We calculate the estimated Vickers hardness, formation energy and bulk modulus of 8 crystals that contain aluminium with PBEsol in VASP 6.6.1, and the following table reports the results.

\begin{tabular}{lrrrr}
\hline
crystal & structure & estimated Vickers hardness (GPa) & formation energy (eV/atom) & bulk modulus (GPa) \\
\hline
Al4As3N & Pmm2 & 6.8 & -0.508 & 85.0 \\
Al2GaSbP2 & Cm & 6.1 & -0.333 & 72.4 \\
AlIn3As4 & Pmm2 & 4.4 & -0.250 & 59.5 \\
AlInSbP & R3m & 4.5 & -0.187 & 58.9 \\
Al2GaSb2As & Imm2 & 4.8 & -0.178 & 57.8 \\
Al2Ga3Sb4As & Cm & 4.8 & -0.153 & 55.7 \\
AlIn2Sb2P & I-4m2 & 4.0 & -0.102 & 52.9 \\
AlIn4Sb5 & I-4m2 & 3.2 & -0.069 & 44.2 \\
\hline
\end{tabular}

Among these crystals, AlIn4Sb5 has the highest formation energy, −0.069 eV/atom, and Al4As3N the lowest, −0.508 eV/atom. The formation energy and the bulk modulus rank the crystals in strictly opposite order. Averaged over the 4 crystals that contain indium, the formation energy is −0.152 eV/atom. For the rest of the table it is −0.293 eV/atom.